Calculated mean nearest-neighbour distance and density of states near the Fermi level of 13 crystals that contain silver are given below. Method: r2SCAN. Program: unnamed code.

```
crystal	structure	mean nearest-neighbour distance (Å)	DOS within 0.2 eV of the Fermi level (states/eV per atom)
Al2NiAg	Heusler	2.6192	0.2
Y2AgAuSb4	P-4m2	2.9876	0.2
Al3CuAg	P3m1	2.5023	0.2
CuAg2Sn	P2_1/m	2.7501	0.2
AgPbBO4	I-4	1.6821	0.3
Ag3Sn	I4/mmm	2.9842	0.3
InAgSe2	P4/nmm	2.7361	0.3
AlCuAg2	Pmm2	2.7118	0.3
CuAg2Pd3Sn2	Pmm2	2.8050	0.3
NiAg2Sn	Pmn2_1	2.7590	0.4
Ta2Al5Ag	P4/mmm	2.7513	0.5
AgHgI2	P3m1	2.8986	1.0
AgRu	CsCl type	2.7071	1.5
```

The data show no clear dependence of mean nearest-neighbour distance on density of states near the Fermi level. The mean nearest-neighbour distance of Y2AgAuSb4, 2.9876 Å, is the largest in the table. That of AgPbBO4, 1.6821 Å, is the smallest.

Some of these crystals exist only on paper. The calculations do not show whether each can be made.